Notes on point defects in crystals that contain oxygen: maximum atomic spin moment and gap between filled and empty levels

Here are 9 point defects in crystals that contain oxygen. For each one we give the maximum atomic spin moment and gap between filled and empty levels, calculated with r2SCAN in the unnamed plane-wave code. The crystal structures were relaxed beforehand with a different method, PBE.

```
crystal     crystal structure                                                               defect  max. spin moment of an atom (μB)  gap between filled and empty levels (eV)
Li2Mn3CdO8               R-3m                                         Li vacancy, cell of 27 atoms                             2.585                                     0.000
Zn5CdO6                  P3m1                                           Cu-doped, cell of 36 atoms                             0.632                                     0.000
ZnCdO2                   Pmm2  Zn vacancy, +1% biaxial strain in the (100) plane, cell of 31 atoms                             0.240                                     0.000
LaYAl2O6                 Imm2                                           Cd-doped, cell of 40 atoms                             0.120                                     0.000
NaAlO2                   R-3m                                         Al vacancy, cell of 51 atoms                             0.382                                     0.200
ScGaO3                     Cm                                    Cu interstitial, cell of 31 atoms                             0.236                                     0.298
NbFeO4                  I-4m2                                           Mn-doped, cell of 48 atoms                             3.849                                     0.764
PbSbClO2                 Cmcm                                           In-doped, cell of 30 atoms                             0.193                                     0.936
SiO2                    I-42d                                            N-doped, cell of 24 atoms                             0.549                                     1.692
```

Knowing the maximum atomic spin moment of a crystal in this table does not tell you much about its gap between filled and empty levels. Among the crystals that contain cadmium, 3 in all, the mean gap between filled and empty levels is 0.000 eV. Among the others it is 0.648 eV.